**Table: change in volume per atom and distance to the site's neighbours of aluminium-doped crystals**

This table holds change in volume per atom and distance to the site's neighbours of 15 aluminium-doped crystals, each computed with PET-OMat-S using UPET 0.3.1.

| crystal | crystal structure | defect | change in volume (%) | mean distance to neighbours (Å) |
|---|---|---|---|---|
| Mg2ZnO3 | P-3m1 | Al-doped, cell of 24 atoms | 1.71 | 2.024 |
| NbSiC2 | R3m | Al-doped, cell of 28 atoms | 1.19 | 2.070 |
| Mg3Zn2O5 | C2/m | Al-doped, cell of 30 atoms | 1.07 | 1.995 |
| Si5SnC6 | P3m1 | Al-doped, cell of 48 atoms | 0.80 | 2.013 |
| Mg2HfSiAs4 | I-4 | Al-doped, cell of 32 atoms | 0.77 | 2.473 |
| Si7Ge | R-3m | Al-doped, cell of 32 atoms | 0.63 | 2.563 |
| FeNi | P4/mmm | Al-doped, cell of 32 atoms | 0.49 | 2.534 |
| SiGe5N8 | F-43m | Al-doped, cell of 28 atoms | 0.31 | 1.906 |
| Mg2Zn3O5 | Cm | Al-doped, cell of 30 atoms | -0.23 | 1.815 |
| MgZnSiO4 | I2_12_12_1 | Al-doped, cell of 28 atoms | -0.43 | 1.813 |
| GaAgO2 | R-3m | Al-doped, cell of 52 atoms | -0.75 | 1.951 |
| Pb5Se3S2 | C2/m | Al-doped, cell of 30 atoms | -0.85 | 2.678 |
| TiCo2Sn | Heusler | Al-doped, cell of 32 atoms | -1.42 | 2.552 |
| GeSn | Imm2 | Al-doped, cell of 30 atoms | -1.63 | 2.531 |
| CdGeN2 | R3m | Al-doped, cell of 28 atoms | -2.57 | 1.918 |

The change in volume per atom ranges from -2.57 % for Al-doped CdGeN2 to 1.71 % for Al-doped Mg2ZnO3. The change in volume per atom and the distance to the site's neighbours show no clear relation in this table.